The table below gives the effective hole mass and minimum direct gap of 9 crystals of three elements. I calculated all values with PBE in Quantum ESPRESSO. I took the structures from an earlier relaxation with PBEsol.

| crystal | structure | hole mass (mₑ) | minimum direct gap (eV) |
|---|---|---|---|
| CaPbF4 | R-3m | 4.6 | 4.97 |
| SrBi2O6 | P-31m | 3.7 | 1.65 |
| CaMnO3 | R-3 | 3.6 | 1.73 |
| CuRhO2 | R-3m | 2.1 | 1.09 |
| RbLaS2 | R-3m | 0.8 | 2.81 |
| Sc3InN4 | R-3m | 0.4 | 1.68 |
| GaCuS2 | I-42d | 0.4 | 0.86 |
| Zn4TeSe3 | P3m1 | 0.3 | 0.60 |
| BiSbTe3 | Pnma | 0.2 | 0.42 |

At 4.97 eV, the minimum direct gap of CaPbF4 is the largest in the set. The smallest minimum direct gap belongs to BiSbTe3, with 0.42 eV. The table shows a general trend of larger effective hole masses in crystals with larger minimum direct gaps. RbLaS2 does not fit this tendency: its minimum direct gap is larger than that of SrBi2O6 (2.81 eV against 1.65 eV), yet its effective hole mass is smaller (0.8 mₑ against 3.7 mₑ). The minimum direct gap does not separate SrBi2O6 and Sc3InN4 (1.65 eV against 1.68 eV), but the effective hole mass does, at 3.7 mₑ and 0.4 mₑ.